**Mean nearest-neighbour distance, formation energy and effective electron mass in a set of crystals of space group P31m**

Listed below are 9 crystals of space group P31m together with their mean nearest-neighbour distance, formation energy and effective electron mass, each obtained from an r2SCAN calculation in VASP.

| crystal | mean nearest-neighbour distance (Å) | formation energy (eV/atom) | electron mass (mₑ) |
|---|---|---|---|
| Zn6Cd6TeSe2S9 | 2.411 | −0.8101 | 0.157 |
| Al3GaIn2N6 | 1.936 | −0.9164 | 0.205 |
| Ga6AsN5 | 1.996 | −0.4847 | 0.146 |
| Al3Ga3Sb2As3P | 2.452 | −0.4344 | 0.271 |
| Sc3Al3GaB5N12 | 1.700 | −1.0016 | 1.297 |
| Al3Ga3SbAs3P2 | 2.425 | −0.4994 | 0.270 |
| Al3Ga2BN6 | 1.773 | −1.2036 | 0.299 |
| Sc3Al3Ga5BN12 | 1.875 | −1.1369 | 0.275 |
| Ga6SbAs5 | 2.469 | −0.3961 | 0.055 |

- On balance, a higher formation energy goes with a larger mean nearest-neighbour distance in this set.
- One departure from the trend involves Ga6AsN5 and Zn6Cd6TeSe2S9. The formation energy is −0.4847 eV/atom for Ga6AsN5 and −0.8101 eV/atom for Zn6Cd6TeSe2S9, whereas the mean nearest-neighbour distance is 1.996 Å and 2.411 Å respectively, so the mean nearest-neighbour distance of Ga6AsN5 is smaller despite its higher formation energy.
- The 4 crystals that contain arsenic have a mean formation energy of −0.4536 eV/atom, against −1.0137 eV/atom for the rest.